**Table of defect formation energy and outward shift of the neighbours for point defects in crystals that contain hafnium**

For 15 point defects in crystals that contain hafnium I calculated the defect formation energy and outward shift of the neighbours with PBEsol, running the calculations in VASP 6.6.1. The table lists the results.

| crystal | crystal structure | defect | defect formation energy (eV) | mean outward shift of neighbours (Å) |
|---|---|---|---|---|
| Zr3HfCN3 | R3m | Zr-on-Hf antisite, cell of 32 atoms | 0.056 | 0.03 |
| ZrHfC2 | P4/mmm | Zr-on-Hf antisite, cell of 32 atoms | 0.192 | 0.01 |
| ZrHf2TiO8 | Cmmm | Zr-on-Hf antisite, cell of 24 atoms | 0.443 | 0.02 |
| Hf2TaC3 | Immm | C vacancy (site 1 of 2), cell of 29 atoms | 1.079 | 0.07 |
| SrHfCu10 | P6/mmm | Cu vacancy (site 2 of 3), cell of 35 atoms | 1.119 | -0.02 |
| HfCrCuSe4 | P2/m | Cu-on-Cr antisite, cell of 28 atoms | 1.195 | 0.03 |
| Hf2Ti2C3N | R3m | C-on-N antisite, cell of 32 atoms | 2.099 | -0.01 |
| Hf2TaNbN4 | P3m1 | Hf vacancy (site 2 of 2), cell of 31 atoms | 2.979 | 0.06 |
| ZrHf3N4 | P4/mmm | N vacancy (next to 2 Hf and 4 Zr), cell of 31 atoms | 3.345 | 0.03 |
| Zr2HfN3 | Cmcm | N vacancy (next to 3 Hf and 3 Zr), cell of 23 atoms | 3.678 | 0.05 |
| HfTiN | Cmmm | Ti vacancy, cell of 23 atoms | 3.727 | 0.03 |
| HfIr3 | Cu3Au type | Hf vacancy, cell of 31 atoms | 6.598 | -0.08 |
| Sc4ZrHfO10 | Amm2 | O vacancy (next to 2 Sc and 1 Zr), cell of 31 atoms | 6.740 | 0.02 |
| Ba3HfTi2O9 | Cm | Ba vacancy (site 1 of 3), cell of 29 atoms | 8.780 | 0.02 |
| ZrHf2C3 | P-3m1 | Hf vacancy, cell of 23 atoms | 9.843 | 0.09 |

Of all the crystals here, the Hf vacancy in ZrHf2C3 has the largest outward shift of the neighbours (0.09 Å) and the Hf vacancy in HfIr3 the smallest outward shift of the neighbours (-0.08 Å). Across this table, the defect formation energy shows no clear dependence on the outward shift of the neighbours.